### Table of lattice parameter c, maximum zone-centre phonon frequency without LO shift and elastic constant C44 for crystals with the rutile structure

The table below lists the lattice parameter c, maximum zone-centre phonon frequency without LO shift and elastic constant C44 of 8 crystals with the rutile structure, calculated with PET-OMat-S in UPET 0.3.1. No calculation is needed for the mean atomic mass, which is fixed by the formula of each crystal.

| crystal | mean atomic mass (u) | c (Å) | max. phonon at Γ, no LO shift (cm⁻¹) | C44 (GPa) |
|---|---|---|---|---|
| ZrO2 | 41.07 | 3.265 | 745 | 91 |
| SnO2 | 50.24 | 3.238 | 704 | 86 |
| HfO2 | 70.16 | 3.223 | 775 | 103 |
| RuO2 | 44.36 | 3.139 | 668 | 116 |
| TiO2 | 26.62 | 2.967 | 768 | 116 |
| NbO2 | 41.63 | 2.951 | 672 | 82 |
| GeO2 | 34.88 | 2.904 | 781 | 134 |
| SiO2 | 20.03 | 2.690 | 900 | 229 |

Of all entries, SiO2 has the highest maximum zone-centre phonon frequency without LO shift, at 900 cm⁻¹, while RuO2 has the lowest maximum zone-centre phonon frequency without LO shift, at 668 cm⁻¹. Elastic constant C44 and maximum zone-centre phonon frequency without LO shift follow each other loosely: the crystals with a higher elastic constant C44 are mostly those with a higher maximum zone-centre phonon frequency without LO shift. A counterexample is given by RuO2 and ZrO2. Although RuO2 has the higher elastic constant C44 (116 GPa against 91 GPa), a lower maximum zone-centre phonon frequency without LO shift is obtained for it (668 cm⁻¹ against 745 cm⁻¹). A steady decrease in maximum zone-centre phonon frequency without LO shift is seen when one element is replaced by the next one down its group: SiO2 900 cm⁻¹, GeO2 781 cm⁻¹, SnO2 704 cm⁻¹.